The table lists the surface energy and work function of 17 films with (001) faces, calculated with PBEsol in GPAW.

```
crystal           crystal structure    film  surface energy (J/m²)  work function (eV)
CoWB(001)                      Pnma   9.8 Å                  4.353                4.29
Co2C(001)                      Pnnm   4.3 Å                  3.060                5.04
Pt2Mo(001)                     Immm  16.5 Å                  2.691                5.50
Ta3Si4Ge2(001)                 C222   6.6 Å                  2.607                4.29
ZrSi(001)                      Pnma   5.3 Å                  2.504                4.04
IrSi(001)                      Pnma  12.5 Å                  2.488                4.85
Ta2NbSi3Ge3(001)                 C2   6.7 Å                  2.317                4.33
NiCu2(001)                   I4/mmm  15.8 Å                  1.819                4.76
TaC(001)                  rock salt  13.3 Å                  1.727                3.70
AlPt(001)                     P2_13   4.9 Å                  1.643                4.79
AlAu2(001)                   I4/mmm  13.1 Å                  1.437                4.89
Au(001)                      I4/mmm  10.1 Å                  1.406                4.92
Al4Co(001)                     I4/m   5.7 Å                  1.401                4.52
TiWO4(001)                   P2_1/c   7.4 Å                  1.365                4.23
NbS2(001)                    rutile   4.9 Å                  1.077                4.89
ZnAl2(001)                     Immm  16.9 Å                  1.072                4.09
GaMo4S8(001)                  F-43m  14.5 Å                  0.525                5.05
```

With 5.50 eV, Pt2Mo(001) has the largest work function of all, while the work function of TaC(001), 3.70 eV, is the smallest in the table. Between surface energy and work function, the values in the table reveal no clear connection. For ZrSi(001) and IrSi(001), the surface energy is almost the same (2.504 J/m² and 2.488 J/m²), while the work function is 4.04 eV for the first and 4.85 eV for the second. Taking the 3 crystals that contain tantalum as a group, their mean work function is 4.11 eV, against 4.70 eV for all others.